**Values of density, effective hole mass and lattice parameter a in crystals of space group R3**

For 8 crystals of space group R3, the density, effective hole mass and lattice parameter a given below were calculated with vdW-DF-cx using SIESTA 5.4.2.

```
crystal     density (g/cm³)  hole mass (mₑ)  a (Å)
GaAsP2Se6              4.53             0.5   6.65
Sc2I3Br3               4.59             0.6   6.83
Sc2GaInSe6             5.16             0.8   6.78
LaYScAlO6              5.30             1.8   5.62
Li2TiWO6               5.59             1.9   5.10
Li2ZrWO6               5.88             2.2   5.21
Li2HfWO6               7.28             2.3   5.20
Li2WSnO6               6.40             2.8   5.20
```

On the whole, the effective hole mass increases with the density, though the trend admits exceptions. One departure from the trend concerns Li2HfWO6 and Li2WSnO6. The density is 7.28 g/cm³ for Li2HfWO6 and 6.40 g/cm³ for Li2WSnO6, while the effective hole mass is 2.3 mₑ and 2.8 mₑ respectively, so the effective hole mass of Li2HfWO6 is smaller. The density increases steadily down the group in the series Li2TiWO6 5.59 g/cm³, Li2ZrWO6 5.88 g/cm³, Li2HfWO6 7.28 g/cm³.